Crystals of space group R3m: density, effective hole mass and band gap

We calculated the density, effective hole mass and band gap of 14 crystals of space group R3m with r2SCAN, using VASP 6.6.1. The results are summarized in the table. Unlike the other columns, the mean atomic mass is taken from the formula, not calculated.

```
crystal     density (g/cm³)  mean atomic mass (u)  hole mass (mₑ)  band gap (eV)
KClO3                  2.56                  24.5             2.7            5.6
LiBrO3                 2.77                  27.0             1.1            4.2
Al5SbAsP3              3.12                  42.5             0.3            0.4
Al5SbAs2P2             3.37                  46.8             0.3            0.6
CdZnS2                 4.49                  60.5             0.4            1.8
Al4InSb5               4.51                  83.2             0.2            1.2
B5SbAs2P2              4.69                  38.8             0.3            0.6
GaIn4AsP4              4.80                  72.8             0.2            0.5
ZnCd4Se2S3             5.00                  76.9             0.4            1.0
Cd3PbS4                5.05                  84.1             1.2            1.7
GaBSbAs                5.61                  69.3             0.2            0.9
ScInCdO4               5.76                  48.0             2.2            1.7
Tl3AsS3                6.75                 112.0             0.9            1.3
CaZrHfPbO6             7.17                  61.3             1.6            4.2
```

On the whole, the density and the mean atomic mass rise together: a higher density mostly goes with a higher mean atomic mass. For ScInCdO4 and Al4InSb5, the relation is reversed. The density of ScInCdO4 is higher (5.76 g/cm³ against 4.51 g/cm³), but its mean atomic mass is lower (48.0 u against 83.2 u). Al4InSb5 has heavier atoms than ScInCdO4, yet it is less dense. This is explained by its volume per atom of 30.617 Å³, compared with 13.852 Å³, as density is mass over volume per atom. The density is highest for CaZrHfPbO6 and lowest for KClO3, with values of 7.17 g/cm³ and 2.56 g/cm³.